### Volume per atom, density and formation energy for a set of crystals that contain molybdenum

Listed here are volume per atom, density and formation energy for 13 crystals that contain molybdenum. They were obtained from calculations with the unnamed plane-wave code at the r2SCAN level. Mean atomic masses in the table are derived from the formulae, not from the calculations.

```
crystal,structure,volume per atom (Å³),density (g/cm³),formation energy (eV/atom),mean atomic mass (u)
VMo3N4,P-3m1,9.660,8.48,-0.69,49
TiRuMo2N4,P3m1,9.898,8.32,-0.57,50
Zr2Mo2SiC3,P6_3mc,12.876,7.07,-0.54,55
TaMo2N3,P-3m1,10.237,11.22,-0.67,69
Zr2WMoSi4Ge4,Pmc2_1,15.682,7.63,-0.19,72
WMoN2,Cm,10.092,12.66,-0.40,77
AlMo3,Cu3Au type,15.429,8.47,0.06,79
Mo3P,I-42m,14.456,9.16,-0.36,80
Mo6As5P,P-62m,15.855,8.56,-0.34,82
WMoSe6,P4/mmm,29.732,5.26,0.17,94
NbMo,P4/mmm,16.704,9.39,-0.07,94
W3Mo,P2/m,15.847,16.96,0.00,162
TaPt6Mo,P-6m2,15.427,19.47,-0.50,181
```

In this table the volume per atom is largest for WMoSe6 and smallest for VMo3N4, with values of 29.732 Å³ and 9.660 Å³. The volume per atom and the formation energy broadly rise together: a larger volume per atom usually comes with a higher formation energy. The tendency does not hold for Mo6As5P compared with AlMo3. With a larger volume per atom (15.855 Å³, against 15.429 Å³ for AlMo3), Mo6As5P has a lower formation energy, -0.34 eV/atom against 0.06 eV/atom. For the 4 crystals in the table that contain nitrogen, the volume per atom averages 9.972 Å³. The remaining crystals average 16.890 Å³.